Below are density of states near the Fermi level and net spin moment per atom of 8 films with (001) faces. The values come from PBE calculations run in VASP.

```
crystal        crystal structure                     film  DOS within 0.2 eV of the Fermi level (states/eV per atom)  net moment per atom (μB)
FeB(001)                    Pnma                    6.0 Å                                                      0.626                     0.887
Co5Cu2(001)                    –  12 Å, Cu at the surface                                                      1.047                     1.169
Ti4Si3Sn(001)                  –  10 Å, Sn at the surface                                                      0.580                     0.124
MnFeO2(001)             I4_1/amd                    4.5 Å                                                      0.519                     2.137
Co5Ni2(001)                    –  12 Å, Ni at the surface                                                      1.287                     1.395
Mn2Fe3(001)                    –   7 Å, Mn at the surface                                                      1.060                     2.477
FeRh2(001)                     –  12 Å, Fe at the surface                                                      1.553                     1.123
Mn2AlSb(001)                P2_1                    9.9 Å                                                      0.661                     1.363
```

The table gives no clear connection between net spin moment per atom and density of states near the Fermi level. Mean net spin moment per atom: 1.992 μB for the 3 crystals that contain manganese, 0.940 μB for the rest.